Below are the band gaps of 14 crystals that contain chlorine. These were computed, not measured. We used TPSS as run in Quantum ESPRESSO. The crystal structures had been relaxed with PBE+D3(BJ) before these calculations. The mean atomic mass was not a result of the calculations. It followed from the formula.

| crystal | structure | mean atomic mass (u) | band gap (eV) |
|---|---|---|---|
| BeBrCl | Ima2 | 41.5 | 6.2 |
| BaCl2 | fluorite | 69.4 | 6.1 |
| BaCl2 | CdI2 type | 69.4 | 5.5 |
| BaCl2 | Pnma | 69.4 | 5.3 |
| BaCl2 | P-62m | 69.4 | 4.8 |
| HfCl4 | P2/c | 64.1 | 4.1 |
| CdCl2 | CdI2 type | 61.1 | 3.8 |
| ZrCl4 | P2/c | 46.6 | 3.7 |
| CdCl2 | R-3m | 61.1 | 3.7 |
| CdCl2 | P-4m2 | 61.1 | 3.2 |
| Zr2Br3Cl5 | P1 | 59.9 | 3.2 |
| Zr2Br5Cl3 | P1 | 68.8 | 2.9 |
| Zr2Br7Cl | P1 | 77.7 | 2.9 |
| CdCl2 | fluorite | 61.1 | 1.8 |

- BeBrCl had the largest band gap in the table, 6.2 eV. CdCl2 (fluorite) had the smallest, 1.8 eV.
- We looked for a link between band gap and mean atomic mass. The table showed none that was clear.
- The mean band gap was 5.4 eV for the 4 crystals that contain barium. It was 3.5 eV for all other crystals.